# Crystals that contain tellurium: formation energy, mean nearest-neighbour distance and density

This table gathers calculated formation energy, mean nearest-neighbour distance and density for 8 crystals that contain tellurium. The calculations were done in the unnamed code with PBEsol. The mean atomic mass simply follows from each formula and does not come from the calculations.

```
crystal,formation energy (eV/atom),mean atomic mass (u),mean nearest-neighbour distance (Å),density (g/cm³)
ZnHg2Te3 (I2_12_12_1),-0.136,142,2.7563,8.204
Ga2Tl2TeSe3 (Fmm2),-0.474,114,2.6670,7.159
Te11Se (C2),0.002,124,2.8403,6.528
Cd6TeSe3S2 (P2),-0.464,92,2.6114,6.183
Cu2B2Te3S (C2),0.044,70,2.1460,6.150
LiAgB2Te4 (I-4),0.004,81,2.3871,5.819
KTe2Se6 (R-3m),-0.031,85,2.7055,4.255
NaLiTeSe (P3m1),-0.705,59,2.8100,3.921
```

The density spans from 3.921 g/cm³ for NaLiTeSe to 8.204 g/cm³ for ZnHg2Te3. As a rule of thumb for this table, the density is higher in crystals whose mean atomic mass is higher. KTe2Se6 and Cu2B2Te3S go against this. Although KTe2Se6 has the higher mean atomic mass of the two, 85 u against 70 u, its density is lower, 4.255 g/cm³ against 6.150 g/cm³. Because density equals the mean atomic mass over the volume per atom, a crystal with heavier atoms can still be the less dense one if those atoms take up enough room. This is what happens for KTe2Se6, with a volume per atom of 33.3 Å³ against 19.0 Å³ for Cu2B2Te3S.

A calculation of this type does not establish that a crystal can be made, and some of the crystals considered here exist only on paper.